The table gives calculated values for 16 films with (0001) faces. It shows the work function and mean nearest-neighbour distance. We used PBEsol in SIESTA 5.4.2 for all of them.

```
crystal          crystal structure                     film  work function (eV)  mean nearest-neighbour distance (Å)
AlCoW(0001)                 P3_112                    8.5 Å               4.494                                2.491
Li2AgP(0001)              P6_3/mmc                   11.5 Å               1.893                                2.510
Ru(0001)                       hcp                   10.6 Å               4.879                                2.590
Mg7Ag2Au3(0001)                  –  13 Å, Ag at the surface               3.858                                2.684
LiAg2(0001)                  P-3m1                    6.9 Å               4.196                                2.691
Mg7Au3Hg2(0001)                  –  13 Å, Hg at the surface               3.202                                2.723
Te5Se2(0001)                     –  14 Å, Se at the surface               5.140                                2.734
Mg3Au(0001)                      –   8 Å, Mg at the surface               2.721                                2.772
Mg2InAu(0001)                    –   8 Å, In at the surface               3.808                                2.778
CrSn2(0001)                      –  10 Å, Cr at the surface               4.003                                2.835
Ag(0001)                         –   7 Å, Ag at the surface               4.501                                2.846
Hf5Ga4Sn6(0001)                  –  13 Å, Ga at the surface               3.579                                2.858
Au(0001)                  P6_3/mmc                   16.7 Å               5.272                                2.892
Te(0001)                         –  14 Å, Te at the surface               4.829                                2.999
Cd(0001)                       hcp                   10.6 Å               3.851                                3.018
La(0001)                         –  12 Å, La at the surface               2.473                                3.578
```

The mean nearest-neighbour distance does not tell us much about the work function in this table. There is no clear pattern. A similar mean nearest-neighbour distance does not mean a similar work function. AlCoW(0001) and Li2AgP(0001) have 2.491 Å and 2.510 Å for mean nearest-neighbour distance. For work function they have 4.494 eV and 1.893 eV. The work function is largest for Au(0001), at 5.272 eV. It is smallest for Li2AgP(0001), at 1.893 eV.